Distance to the site's neighbours, change in volume per atom, density of states near the Fermi level and substitution energy across point defects in crystals that contain silicon

Below are 6 point defects in crystals that contain silicon. The distance to the site's neighbours, change in volume per atom, density of states near the Fermi level and substitution energy in the table come from PBE calculations run in the unnamed plane-wave code.

```
crystal,crystal structure,defect,mean distance to neighbours (Å),change in volume (%),DOS within 0.4 eV of the Fermi level (states/eV per atom),substitution energy (eV)
TiMoSi,Ima2,"Ge-doped, cell of 24 atoms",2.594,0.697,0.8,0.749
HfTi3Si3Ge,Pm,"Zr-doped, cell of 32 atoms",2.755,1.110,0.4,-0.289
WSiC2,P3m1,"Ga-doped, cell of 48 atoms",2.047,0.886,0.4,1.081
NiSi2,fluorite,"Ga-doped, cell of 24 atoms",2.413,0.381,0.3,-0.133
SiSn,Pmma,"S-doped, cell of 32 atoms",2.751,-2.234,0.2,-0.790
SiGe2Sn,Pm,"Al-doped, cell of 24 atoms",2.509,0.637,0.1,-0.046
```

The distance to the site's neighbours ranges from 2.047 Å for Ga-doped WSiC2 up to 2.755 Å for Zr-doped HfTi3Si3Ge. There is a tendency for the distance to the site's neighbours to be smaller where the substitution energy is higher. Ge-doped TiMoSi has a higher substitution energy than Ga-doped NiSi2 (0.749 eV vs. -0.133 eV), yet the distance to the site's neighbours of Ge-doped TiMoSi is larger: 2.594 Å vs. 2.413 Å. Defects are taken as neutral, and atoms removed or added are exchanged with the pure elements.